### A computational survey of Drude plasma energy, Young's modulus and product of resistivity and mean free path in crystals of the CsCl type

The table gives the Drude plasma energy, Young's modulus and product of resistivity and mean free path of 13 crystals of the CsCl type, all of which I computed at the PBE level using VASP 6.6.1.

| crystal | Drude plasma energy (eV) | Young's modulus (GPa) | resistivity × mean free path (×10⁻¹⁶ Ω m²) |
|---|---|---|---|
| ZnCu | 9.610 | 91 | 7.2 |
| CdAg | 8.960 | 46 | 9.3 |
| TaNb | 8.863 | 137 | 4.1 |
| InPd | 7.519 | 77 | 9.0 |
| GaRu | 7.311 | 239 | 5.8 |
| MnFe | 6.180 | 253 | 5.6 |
| InMo | 6.027 | 119 | 7.3 |
| MnNi | 5.411 | 105 | 8.2 |
| CaLi | 5.378 | 22 | 11.1 |
| CaPd | 4.679 | 55 | 16.8 |
| LaHg | 4.439 | 43 | 11.1 |
| MnZn | 4.097 | 90 | 13.9 |
| ScAl | 3.507 | 102 | 19.9 |

Across the table, the product of resistivity and mean free path and the Young's modulus broadly move in opposite directions. An exception: ScAl has a larger product of resistivity and mean free path than CdAg (19.9 ×10⁻¹⁶ Ω m² against 9.3 ×10⁻¹⁶ Ω m²), yet its Young's modulus of 102 GPa is higher than the 46 GPa of CdAg.